**Calculated surface energy and mean nearest-neighbour distance of films that contain sulfur**

The surface energy and mean nearest-neighbour distance of 7 films that contain sulfur were computed with PET-MAD-S 1.6 in UPET 0.3.1. The table collects the results.

```
crystal	crystal structure	film	surface energy (J/m²)	mean nearest-neighbour distance (Å)
Cd3Te2S(100)	I-4m2	4.5 Å	0.259	2.620
CdPbSeS(11-20)	P3m1	4.1 Å	0.310	2.686
Zn2CdSeS2(100)	I-4m2	9.9 Å	0.464	2.364
Y4CdAs4S(11-20)	R3m	6.8 Å	0.750	2.665
GaCu2BS4(100)	I-4	5.1 Å	0.843	2.001
PtS(101)	P4_2/mmc	12.2 Å	1.090	2.292
Al2CS(11-20)	R3m	10.4 Å	1.279	2.000
```

At 1.279 J/m², the surface energy of Al2CS(11-20) is the highest in the set. The surface energy of Cd3Te2S(100) is the lowest, at 0.259 J/m². The mean nearest-neighbour distance tends to be smaller in crystals whose surface energy is higher. An exception is CdPbSeS(11-20). Its surface energy is higher than that of Cd3Te2S(100) (0.310 J/m² against 0.259 J/m²), but its mean nearest-neighbour distance is larger: 2.686 Å against 2.620 Å. The mean surface energy is 0.446 J/m² over the 4 crystals that contain cadmium and 1.071 J/m² over the remaining ones.